## Table of gap between filled and empty levels and maximum shift of a host atom for oxygen interstitials

For 8 oxygen interstitials, the gap between filled and empty levels and maximum shift of a host atom were calculated with PBEsol in VASP 6.6.1. The results are listed in the table below.

<table>
<tr><th>crystal</th><th>crystal structure</th><th>defect</th><th>gap between filled and empty levels (eV)</th><th>max. shift of a host atom (Å)</th></tr>
<tr><td>In5SbAs4</td><td>R3m</td><td>O interstitial, cell of 31 atoms</td><td>0.00</td><td>0.543</td></tr>
<tr><td>ScAl3C3</td><td>P6_3/mmc</td><td>O interstitial, cell of 43 atoms</td><td>0.00</td><td>0.254</td></tr>
<tr><td>Al2GaBP3N</td><td>Amm2</td><td>O interstitial, cell of 33 atoms</td><td>0.31</td><td>0.679</td></tr>
<tr><td>ZnHgS2</td><td>R3m</td><td>O interstitial, cell of 29 atoms</td><td>0.45</td><td>0.562</td></tr>
<tr><td>NaCrO2</td><td>C2/m</td><td>O interstitial, cell of 33 atoms</td><td>1.43</td><td>0.558</td></tr>
<tr><td>MgZn2O3</td><td>Cmc2_1</td><td>O interstitial, cell of 25 atoms</td><td>1.56</td><td>1.016</td></tr>
<tr><td>GeO2</td><td>P4_12_12</td><td>O interstitial, cell of 25 atoms</td><td>2.43</td><td>0.626</td></tr>
<tr><td>Al2GaInO6</td><td>Cm</td><td>O interstitial, cell of 31 atoms</td><td>2.63</td><td>0.804</td></tr>
</table>

Sorted by maximum shift of a host atom, the crystals fall roughly into the same order by gap between filled and empty levels. A larger maximum shift of a host atom usually comes with a larger gap between filled and empty levels. The O interstitial in Al2GaBP3N and the O interstitial in NaCrO2 run against this tendency. Although the maximum shift of a host atom of the O interstitial in Al2GaBP3N is larger, 0.679 Å as against 0.558 Å, its gap between filled and empty levels (0.31 eV) is smaller than that of the O interstitial in NaCrO2 (1.43 eV). The mean maximum shift of a host atom is 0.751 Å for the 4 crystals that contain oxygen and 0.510 Å for all others.